The table below lists the band gaps of 8 crystals of space group P2/c, calculated with LDA in GPAW 26.7.0. Prior to these calculations, the crystal structures were relaxed with PBEsol. Unlike the other columns, the mean atomic mass is not calculated but is determined by the formula alone. It is generally the case that LDA yields band gaps smaller than those obtained by measurement.

<table>
<tr><th>crystal</th><th>mean atomic mass (u)</th><th>band gap (eV)</th></tr>
<tr><td>ZnWSe4</td><td>94.18</td><td>0.0</td></tr>
<tr><td>TaInO4</td><td>59.96</td><td>3.5</td></tr>
<tr><td>FeCo</td><td>57.39</td><td>0.0</td></tr>
<tr><td>HfTiO4</td><td>48.39</td><td>2.8</td></tr>
<tr><td>ScTaO4</td><td>48.32</td><td>4.0</td></tr>
<tr><td>MgWO4</td><td>45.36</td><td>3.3</td></tr>
<tr><td>TaAlO4</td><td>45.32</td><td>3.6</td></tr>
<tr><td>Si4SnC</td><td>40.51</td><td>0.0</td></tr>
</table>

The 5 crystals that contain oxygen have a mean band gap of 3.4 eV, against 0.0 eV for the remaining crystals. Within this table, the mean atomic mass and the band gap show no clear relation to each other.